### Effective electron mass and minimum direct gap of crystals that contain silicon: calculated values

The effective electron mass and minimum direct gap of 8 crystals that contain silicon are given below. These values come from calculations with LAK in VASP 6.6.1. All crystal structures had been optimized with r2SCAN before the calculations.

```
crystal     structure  electron mass (mₑ)  minimum direct gap (eV)
Mg3Si2GeN6       P31m               0.295                      1.7
Si2GeSnO8          Pm               0.364                      3.5
Si3Ge2SnN8         Cc               0.367                      3.7
SiGeSn2O8         R3m               0.423                      3.3
SiGeO4             Pc               0.534                      5.0
HfSiSn2O8         R3m               0.656                      3.5
ZrHf2SiO8        Cmmm               1.086                      3.2
TiSi2GeO8          Pm               1.181                      2.0
```

Look at the column for the minimum direct gap. Its largest entry, 5.0 eV, is that of SiGeO4. Its smallest entry, 1.7 eV, is that of Mg3Si2GeN6. We look for a trend between the effective electron mass and the minimum direct gap. This table shows none.